For 8 films that contain oxygen, the table lists the electron affinity, minimum direct gap and surface energy as computed with PBEsol. I ran all calculations in Quantum ESPRESSO.

| crystal | crystal structure | film | electron affinity (eV) | minimum direct gap (eV) | surface energy (J/m²) |
|---|---|---|---|---|---|
| KTcO4(001) | I4_1/a | 12.6 Å | 4.27 | 3.374 | 0.15 |
| PbSO3(001) | Pnma | 10.2 Å | 2.60 | 3.499 | 0.26 |
| Li4SiGeO6(010) | Cm | 14.2 Å | 1.87 | 4.267 | 0.60 |
| ZrTiO4(100) | Pmma | 5.8 Å | 4.25 | 2.588 | 0.84 |
| ZnO(10-10) | wurtzite | 8.4 Å | 4.85 | 1.019 | 0.98 |
| TiGeO4(001) | P2_1/c | 4.9 Å | 4.66 | 2.565 | 1.04 |
| ZrGeO4(101) | I4_1/a | 13.3 Å | 2.71 | 3.469 | 1.61 |
| Li3Al2GaO6(100) | C2/m | 8.7 Å | 2.64 | 2.449 | 2.07 |

Across the table, the minimum direct gap and the electron affinity broadly move in opposite directions. An exception is found for KTcO4(001) and Li3Al2GaO6(100): the minimum direct gap of KTcO4(001) is larger (3.374 eV against 2.449 eV), yet its electron affinity is larger (4.27 eV against 2.64 eV).